### Calculated effective electron mass and band gap of crystals that contain antimony

This table collects the effective electron mass and band gap of 11 crystals that contain antimony. The values come from PBE calculations carried out in GPAW 26.7.0.

```
crystal              electron mass (mₑ)  band gap (eV)
Al3Ga2Sb2As3 (Cm)                 0.046          0.337
Al2Ga2SbAs3 (Cmm2)                0.042          0.388
GaBSbP (P3m1)                     0.421          0.641
Cs2LiSbIBr5 (Cm)                  0.187          0.717
Ca2Cd2SbAsI2 (Fmm2)               0.233          1.129
Al3SbAs2 (Imm2)                   0.341          1.139
LuSbO4 (P2_12_12)                 0.342          1.529
Cs3BiSbI9 (P3m1)                  0.316          1.786
Na2Sr6BiSbO12 (R-3)               0.556          2.103
Na3SbO4 (P2/c)                    0.378          2.222
Zn4B3SbO10 (Cm)                   0.936          2.304
```

A larger band gap generally goes with a larger effective electron mass. An exception is Cs3BiSbI9. With a larger band gap than GaBSbP (1.786 eV and 0.641 eV), it has the smaller effective electron mass (0.316 mₑ and 0.421 mₑ). At the two ends of the range in effective electron mass stand Zn4B3SbO10, with 0.936 mₑ, and Al2Ga2SbAs3, with 0.042 mₑ. Band gaps calculated with PBE are usually smaller than measured ones.